## Computed Fermi velocity, Poisson's ratio, elastic constant C11 and longitudinal speed of sound for crystals that contain titanium

Each row is one of 13 crystals that contain titanium, with its Fermi velocity, Poisson's ratio, elastic constant C11 and longitudinal speed of sound as calculated with PBEsol in Quantum ESPRESSO.

```
crystal             mean Fermi velocity (×10⁵ m/s)  Poisson's ratio  C11 (GPa)  longitudinal speed of sound (km/s)
Ti3Hg (Cu3Au type)                            2.24            0.315      179.3                                4.88
Ti2AlCu (P4/mmm)                              3.04            0.289      182.7                                6.42
TiGa (P4/mmm)                                 4.25            0.256      212.5                                5.96
TiTaNb2 (Heusler)                             4.18            0.424      214.8                                4.53
TiAl2Co (P4/mmm)                              3.13            0.243      256.5                                7.36
TiV2W (Heusler)                               3.78            0.373      294.8                                5.35
TiAs (rock salt)                              4.51            0.275      308.2                                6.02
TiNbAsC (P4/mmm)                              5.52            0.265      352.6                                7.07
TiTc (CsCl type)                              6.13            0.332      381.9                                6.31
TiNbPC (P4/mmm)                               5.99            0.243      397.5                                8.12
TiIr3 (Cu3Au type)                            4.88            0.259      484.4                                5.59
TiTaC2 (P4/mmm)                               6.98            0.201      603.4                                7.84
TiWC2 (P4/mmm)                                7.13            0.220      632.4                                7.83
```

Of all the crystals here, TiWC2 gives the highest Fermi velocity, 7.13 ×10⁵ m/s, and Ti3Hg the lowest Fermi velocity, 2.24 ×10⁵ m/s. There's a trend here: go to a higher Fermi velocity and the elastic constant C11 tends to be higher too. Not every pair fits. With 4.25 ×10⁵ m/s, TiGa has a higher Fermi velocity than TiAl2Co (3.13 ×10⁵ m/s), and still its elastic constant C11 of 212.5 GPa is lower than that of TiAl2Co, 256.5 GPa. The 4 crystals that contain carbon have a mean Fermi velocity of 6.41 ×10⁵ m/s, and the rest a mean of 4.02 ×10⁵ m/s.